Calculated work function and density of states near the Fermi level of films with (100) faces that contain oxygen

Listed here are the work function and density of states near the Fermi level of 6 films with (100) faces that contain oxygen, each value calculated with r2SCAN+rVV10 in VASP. All calculations start from structures that I relaxed earlier with PBEsol.

```
crystal       crystal structure                    film  work function (eV)  DOS within 0.2 eV of the Fermi level (states/eV per atom)
Ru2SO3(100)                   –   9 Å, S at the surface                5.65                                                      0.586
OsO2(100)                rutile                   6.7 Å                5.47                                                      0.543
Ru2SeO3(100)                  –  9 Å, Se at the surface                5.26                                                      0.537
RuO2(100)                     –   9 Å, O at the surface                5.79                                                      0.491
WO2(100)                 rutile                  12.4 Å                6.15                                                      0.320
TaVO4(100)                I-4m2                   5.8 Å                3.96                                                      0.227
```

The density of states near the Fermi level and the work function do not appear to be related in any clear way here. No crystal here has a density of states near the Fermi level above that of Ru2SO3(100) (0.586 states/eV per atom) or below that of TaVO4(100) (0.227 states/eV per atom).